The table covers 7 crystals of space group F222. Its columns give the minimum optical phonon frequency, maximum zone-centre phonon frequency without LO shift, mean nearest-neighbour distance and formation energy, as calculated with PET-OMat-S in UPET.

<table>
<tr><th>crystal</th><th>min. optical phonon at Γ (cm⁻¹)</th><th>max. phonon at Γ, no LO shift (cm⁻¹)</th><th>mean nearest-neighbour distance (Å)</th><th>formation energy (eV/atom)</th></tr>
<tr><td>NiWSi4</td><td>-123.05</td><td>416.4</td><td>2.520</td><td>0.01</td></tr>
<tr><td>TiNbAl4</td><td>-61.09</td><td>334.0</td><td>2.732</td><td>-0.19</td></tr>
<tr><td>InSn5</td><td>12.18</td><td>119.2</td><td>3.064</td><td>0.02</td></tr>
<tr><td>ZrTaSi4</td><td>148.01</td><td>398.4</td><td>2.611</td><td>-0.49</td></tr>
<tr><td>ZrWSi4</td><td>148.70</td><td>430.5</td><td>2.573</td><td>-0.38</td></tr>
<tr><td>ZrVSi4</td><td>151.49</td><td>430.8</td><td>2.568</td><td>-0.43</td></tr>
<tr><td>ZrNbSi4</td><td>169.47</td><td>392.1</td><td>2.613</td><td>-0.53</td></tr>
</table>

Of the crystals in the table, InSn5 has the highest formation energy, at 0.02 eV/atom. ZrNbSi4 has the lowest, at -0.53 eV/atom. The formation energy and the minimum optical phonon frequency tend to move in opposite directions. A higher formation energy usually goes with a lower minimum optical phonon frequency.

The tendency does not hold for InSn5 and NiWSi4. The formation energy of InSn5 is higher: 0.02 eV/atom against 0.01 eV/atom. But its minimum optical phonon frequency is higher: 12.18 cm⁻¹ against -123.05 cm⁻¹. Going down the group gives the series ZrVSi4 -0.43 eV/atom, ZrNbSi4 -0.53 eV/atom, ZrTaSi4 -0.49 eV/atom. The formation energy goes up at some steps and down at others.

Some frequencies in the table are negative. By convention, these are imaginary frequencies. Their presence shows that the structure is not stable in this form.